Listed below are 18 crystals of space group Pm-3m that contain magnesium with their density and volume per atom, all calculated with PBE using the unnamed plane-wave code.

```
crystal    density (g/cm³)  volume per atom (Å³)
MgCd3O4                6.9                  12.8
Mg3ZrN                 3.4                  17.6
MgFe3O                 5.9                  11.7
MgTeF6                 4.7                  11.7
Mg3SiO                 2.6                  15.1
Mg2B3                  1.7                  15.8
Mg3SnO                 4.1                  16.9
Mg3BiSb                4.4                  30.4
Mg3Cd2Te3              5.1                  27.4
Mg                     1.5                  27.6
Mg3CdSe4               4.8                  21.7
Mg3PbAs                4.5                  26.0
BaMg3S4                3.1                  23.0
Mg2Zr3                 4.0                  26.7
Mg3Al3Pd2              3.7                  20.4
Mg3TiN3                3.4                  11.4
Ba3MgCd                3.1                  58.1
Mg3SiN                 1.6                  23.4
```

Of all entries, MgCd3O4 has the highest density (6.9 g/cm³) and Mg the lowest density (1.5 g/cm³). Within this table, the volume per atom cannot be read from the density. The density of a crystal is its mean atomic mass over its volume per atom. In units of u and Å³, this ratio times 1.6605 is the density in g/cm³. The mean density is 5.0 g/cm³ for the 4 crystals that contain cadmium and 3.5 g/cm³ for the others.